We calculated the substitution energy and change in volume per atom of 9 point defects in crystals that contain arsenic with MACE-MPA-0, using MACE 0.3.16. The results are collected in the table.

| crystal | crystal structure | defect | substitution energy (eV) | change in volume (%) |
|---|---|---|---|---|
| KBa2AsBr2 | P-6m2 | Lu-doped, cell of 24 atoms | 0.51 | -2.130 |
| Ga4In2As5P | Pm | Ti-doped, cell of 24 atoms | 0.06 | -1.459 |
| Ca3AsCl3 | Pm-3m | O-doped, cell of 28 atoms | -0.26 | -1.097 |
| AlAs | zinc blende | Fe-doped, cell of 54 atoms | 1.96 | -0.251 |
| TaNb2AsP2 | Cm | S-doped, cell of 36 atoms | 0.32 | 0.049 |
| Al5Ga3As8 | P3m1 | Sn-doped, cell of 48 atoms | 0.78 | 0.445 |
| AlInAs2 | P-4m2 | Te-doped, cell of 32 atoms | 0.23 | 0.983 |
| GaAlAs2 | P3m1 | Mg-doped, cell of 36 atoms | 0.48 | 1.596 |
| In4As2PN | Cm | Ge-doped, cell of 32 atoms | -0.52 | 3.674 |

Sorting the crystals by substitution energy did not bring the change in volume per atom into any clear order. The 4 crystals that contain aluminium had a mean substitution energy of 0.86 eV, the others one of 0.02 eV. The highest substitution energy in the table was found for Fe-doped AlAs, at 1.96 eV. The lowest substitution energy was that of Ge-doped In4As2PN, at -0.52 eV.